The table below gives the maximum atomic spin moment and lattice parameter c of 9 crystals of space group R3. All values were obtained from rev-vdW-DF2 calculations carried out in VASP.

```
crystal	max. spin moment of an atom (μB)	c (Å)
NiSnI6	1.2	19.8476
LiAgReI6	2.2	19.5431
CrFeI3Br3	3.6	18.8453
MnGeCl6	4.4	17.1879
TiCrCl6	3.0	17.1668
MnSiCl6	4.4	16.9765
FeRuCl6	3.6	16.7650
Cr2Cl3F3	2.8	15.3655
CrSiSnO6	2.0	13.1745
```

TiCrCl6 and MnSiCl6 have almost the same lattice parameter c (17.1668 Å and 16.9765 Å) but clearly different values of the maximum atomic spin moment (3.0 μB and 4.4 μB). No clear relationship between the lattice parameter c and the maximum atomic spin moment is apparent in this table. Of the crystals in the table, 5 contain chlorine. Their mean maximum atomic spin moment is 3.6 μB, whereas the remaining crystals average 2.2 μB.